# A look at the Young's modulus, elastic constant C33 and minimum direct gap of crystals that contain antimony

Here are 12 crystals that contain antimony, each with its Young's modulus, elastic constant C33 and minimum direct gap. None of these numbers is measured. They come from r2SCAN calculations that I ran in VASP 6.6.1.

| crystal | structure | Young's modulus (GPa) | C33 (GPa) | minimum direct gap (eV) |
|---|---|---|---|---|
| AlSbO4 | I-4 | 29.6 | 37.15 | 3.9 |
| YbMg2Sb2 | P-3m1 | 77.3 | 79.55 | 2.0 |
| Al2GaSb3 | I-4m2 | 82.9 | 85.00 | 1.0 |
| InAlSb2 | I-42d | 69.4 | 75.05 | 1.0 |
| Ga4SbP3 | P6_3mc | 122.5 | 177.96 | 0.9 |
| CaCd2Sb2 | P-3m1 | 56.6 | 72.27 | 0.6 |
| Ga4SbAs3 | P6_3mc | 105.8 | 153.63 | 0.5 |
| AlGaIn2Sb4 | P-4m2 | 69.2 | 74.72 | 0.4 |
| GaInSbP | R3m | 86.7 | 125.47 | 0.3 |
| Al2GaSbP2 | P3m1 | 110.5 | 160.33 | 0.3 |
| AlGa2SbP2 | P3m1 | 114.1 | 156.42 | 0.2 |
| In2SbP | P-4m2 | 68.1 | 77.99 | 0.2 |

I see a general tendency for the elastic constant C33 to be higher when the Young's modulus is higher. It is a tendency, not a law. InAlSb2 and In2SbP break the pattern. With 69.4 GPa, InAlSb2 has the higher Young's modulus (against 68.1 GPa for In2SbP), while its elastic constant C33 of 75.05 GPa is lower than the 77.99 GPa of In2SbP. The highest Young's modulus in the table belongs to Ga4SbP3, at 122.5 GPa, and the lowest to AlSbO4, at 29.6 GPa.